### Table of defect formation energy and maximum shift of a host atom: point defects in crystals that contain nitrogen

The table lists the defect formation energy and maximum shift of a host atom of 16 point defects in crystals that contain nitrogen, calculated with MACE-MPA-0 in MACE 0.3.16.

| crystal | crystal structure | defect | defect formation energy (eV) | max. shift of a host atom (Å) |
|---|---|---|---|---|
| ZrHf3CN3 | I4mm | C vacancy, cell of 31 atoms | 2.229 | 0.045 |
| Al3InN4 | P3m1 | In vacancy, cell of 31 atoms | 4.532 | 0.239 |
| Zr4N3 | R3m | N vacancy (site 1 of 3), cell of 27 atoms | -0.098 | 0.043 |
| Zr4C3N | R-3m | O interstitial, cell of 33 atoms | 0.087 | 0.163 |
| SiGe3Sn2N8 | Pm | H interstitial, cell of 29 atoms | -0.339 | 0.472 |
| GaAlN2 | P3m1 | Al vacancy (site 3 of 3), cell of 47 atoms | 8.506 | 0.327 |
| Y3Sc4InN8 | Pm | Y-on-Sc antisite (site 3 of 4), cell of 32 atoms | 0.484 | 0.081 |
| AlGaB4N6 | P3m1 | Al-on-Ga antisite, cell of 48 atoms | -1.933 | 0.071 |
| Si3N4 | P31c | Li interstitial, cell of 29 atoms | -0.897 | 0.074 |
| Zr2AlN | P6_3/mmc | Zr vacancy, cell of 31 atoms | 3.123 | 0.144 |
| HfN | I4/mmm | O interstitial, +0.75% biaxial strain in the (001) plane, cell of 33 atoms | -1.089 | 0.277 |
| ZrTiN2 | R-3m | Zr vacancy, cell of 27 atoms | 2.577 | 0.133 |
| Al2GaIn3N6 | Cm | Ga-on-In antisite (site 1 of 3), cell of 36 atoms | -1.181 | 0.169 |
| Nb5CN4 | I4/m | N vacancy, cell of 29 atoms | 1.091 | 0.256 |
| Ti2AlN | P6_3/mmc | C interstitial, cell of 33 atoms | 0.815 | 0.138 |
| MgGeN2 | P3m1 | O interstitial, +1.6% biaxial strain in the (0001) plane, cell of 37 atoms | -0.024 | 0.619 |

Here maximum shift of a host atom and defect formation energy vary without a clear connection. The maximum shift of a host atom ranges from 0.043 Å for the N vacancy in Zr4N3 to 0.619 Å for the O interstitial in MgGeN2.

Defects are neutral, and the pure elements serve as the source and sink of atoms.